### Crystals that contain barium, minimum direct gaps

Here are 11 crystals that contain barium. Their minimum direct gaps were calculated with PBEsol+D3(BJ) in GPAW. The crystal structures used here were relaxed with PBE first. The mean atomic mass is not a computed result, it follows from the formula.

\begin{tabular}{lrr}
\hline
crystal & mean atomic mass (u) & minimum direct gap (eV) \\
\hline
BaSeS (Cc) & 82.79 & 1.06 \\
Ba2ZnS3 (P-6) & 72.70 & 1.45 \\
BaO2 (I4/mmm) & 56.44 & 2.11 \\
Ba3Mg2HgB3O9F3 (R3) & 42.60 & 2.80 \\
BaSb2O6 (P-31m) & 52.98 & 2.98 \\
Ba3CaMg2B3O9F3 (R3) & 34.96 & 3.96 \\
Ba3Mg2ZnB3O9F3 (R3) & 36.16 & 3.98 \\
BaCO3 (Pnma) & 39.47 & 4.22 \\
Ba2ZnB6O12 (R-3) & 28.42 & 5.04 \\
Ba2MgB6O12 (R-3) & 26.47 & 5.38 \\
BaSr3F8 (Pm-3m) & 46.01 & 6.45 \\
\hline
\end{tabular}

BaSr3F8 has the largest minimum direct gap (6.45 eV), BaSeS the smallest (1.06 eV). Crystals with a higher mean atomic mass mostly have a smaller minimum direct gap. BaSr3F8 and Ba3CaMg2B3O9F3 go against this: BaSr3F8 has the higher mean atomic mass (46.01 u vs 34.96 u), yet its minimum direct gap is larger (6.45 eV vs 3.96 eV).